### Computed values: work function, density of states near the Fermi level and surface energy of films that contain indium

This table holds calculated work function, density of states near the Fermi level and surface energy for 8 films that contain indium. The method was r2SCAN, run in the unnamed code.

| crystal | crystal structure | film | work function (eV) | DOS within 0.2 eV of the Fermi level (states/eV per atom) | surface energy (J/m²) |
|---|---|---|---|---|---|
| Y4InAgHg2(11-20) | R-3m | 7.8 Å | 3.691 | 0.88 | 0.99 |
| Hf2In5(100) | P4/mbm | 10.2 Å | 3.828 | 0.65 | 1.24 |
| In2Ag(101) | I4/mcm | 6.7 Å | 4.079 | 0.46 | 0.55 |
| AlIn6(100) | C2/m | 11.7 Å | 3.995 | 0.43 | 0.37 |
| La4InTe3(100) | I4/mmm | 16.0 Å | 3.058 | 0.43 | 0.52 |
| MnInCu4(10-10) | P6_3mc | 12.7 Å | 4.402 | 0.37 | 1.43 |
| MgIn3(100) | I4/mmm | 11.5 Å | 4.087 | 0.36 | 0.49 |
| GaInP2(11-20) | R-3m | 3.7 Å | 4.772 | 0.14 | 0.44 |

Where the work function is larger, the density of states near the Fermi level is mostly lower. Hf2In5(100) and La4InTe3(100) break the tendency. With 3.828 eV, the work function of Hf2In5(100) is larger than the 3.058 eV of La4InTe3(100). Its density of states near the Fermi level, 0.65 states/eV per atom, is higher than the 0.43 states/eV per atom of La4InTe3(100). The density of states near the Fermi level is highest for Y4InAgHg2(11-20) and lowest for GaInP2(11-20). The values are 0.88 states/eV per atom and 0.14 states/eV per atom.